Below are 14 crystals of three elements. For each one the table gives the minimum optical phonon frequency and Young's modulus, as calculated with MACE-MPA-0 in MACE.

<table>
<tr><th>crystal</th><th>min. optical phonon at Γ (cm⁻¹)</th><th>Young's modulus (GPa)</th></tr>
<tr><td>Mg2CdPb (Pmm2)</td><td>42.31</td><td>21.71</td></tr>
<tr><td>Ga4InSb5 (I-4)</td><td>63.59</td><td>61.40</td></tr>
<tr><td>Si6SnC (P-42m)</td><td>95.73</td><td>70.11</td></tr>
<tr><td>CoPtSi4 (P4/mmm)</td><td>90.17</td><td>89.32</td></tr>
<tr><td>NiSnSe (P2_13)</td><td>74.54</td><td>99.40</td></tr>
<tr><td>ZnInPt6 (P4/mmm)</td><td>57.24</td><td>156.54</td></tr>
<tr><td>PdPtSi2 (Cc)</td><td>45.10</td><td>170.38</td></tr>
<tr><td>CoPtW6 (P4/mmm)</td><td>56.26</td><td>176.60</td></tr>
<tr><td>CdNiO2 (Fd-3m)</td><td>108.57</td><td>209.03</td></tr>
<tr><td>LuIn2N3 (Immm)</td><td>105.36</td><td>250.94</td></tr>
<tr><td>Ta2Nb4C3 (Cm)</td><td>114.77</td><td>261.20</td></tr>
<tr><td>CoNi2Ru (Cmmm)</td><td>100.51</td><td>292.00</td></tr>
<tr><td>TaW3Si8 (Cmmm)</td><td>112.29</td><td>445.05</td></tr>
<tr><td>TaVB4 (Pmma)</td><td>129.85</td><td>571.76</td></tr>
</table>

For Young's modulus, the extremes are TaVB4 (571.76 GPa), with the highest value, and Mg2CdPb (21.71 GPa), with the lowest value. There is a general tendency for the Young's modulus to be higher in crystals whose minimum optical phonon frequency is higher.

Counterexample: Si6SnC, minimum optical phonon frequency 95.73 cm⁻¹, Young's modulus 70.11 GPa, against CoPtW6, minimum optical phonon frequency 56.26 cm⁻¹, Young's modulus 176.60 GPa. The minimum optical phonon frequency is higher for Si6SnC, the Young's modulus lower. Ga4InSb5 and PdPtSi2 are another exception: Ga4InSb5 has the higher minimum optical phonon frequency (63.59 cm⁻¹ against 45.10 cm⁻¹), yet its Young's modulus is lower (61.40 GPa against 170.38 GPa).